Using LDA in Quantum ESPRESSO, we calculated the band gap and electronic permittivity of 8 crystals that contain boron, and the results are collected in the table below. The structures used here come from an earlier relaxation with PBE, a different method from the one used for the values.

| crystal | band gap (eV) | electronic relative permittivity |
|---|---|---|
| BN (wurtzite) | 5.0 | 4.61 |
| BN (zinc blende) | 4.4 | 4.54 |
| B6P (R-3m) | 2.4 | 7.53 |
| B6Sb (R-3m) | 2.0 | 8.43 |
| BP (zinc blende) | 1.2 | 9.16 |
| BAs (zinc blende) | 1.1 | 9.86 |
| BAs (wurtzite) | 1.1 | 9.68 |
| BP (wurtzite) | 0.9 | 9.16 |

Where the band gap is larger, the electronic permittivity is usually lower. The comparison of BAs (zinc blende) with BP (wurtzite) goes against the trend. With 1.1 eV to 0.9 eV, BAs (zinc blende) has the larger band gap, but with 9.86 to 9.16, its electronic permittivity is the higher of the two. No crystal in the table has a band gap above that of BN (wurtzite), which comes to 5.0 eV, and none falls below that of BP (wurtzite), at 0.9 eV.